Listed here are 15 crystals of space group P-3m1 that contain sulfur, each with its elastic constant C33 and elastic constant C12 as calculated in GPAW at the PBEsol level.

```
crystal    C33 (GPa)  C12 (GPa)
KIrS2         112.31         59
LiIrS2         91.56         68
NaIrS2         97.96         62
BaAg2S2       104.96         42
CrAgS2        137.65         72
SnPb2S3        85.82         30
Sn6SeS5        84.91         31
CdPb2Te2S      71.27         39
Pb3Se2S        80.17         29
Ge3Se2S       112.91         28
Ag2PbS2        98.64         58
LiGaS2        103.45         55
Ge3SeS2       115.38         28
Ba2SnS3        72.90         29
ZnPb2Te2S      80.18         46
```

In this table the elastic constant C12 and the elastic constant C33 show no clear relation to each other.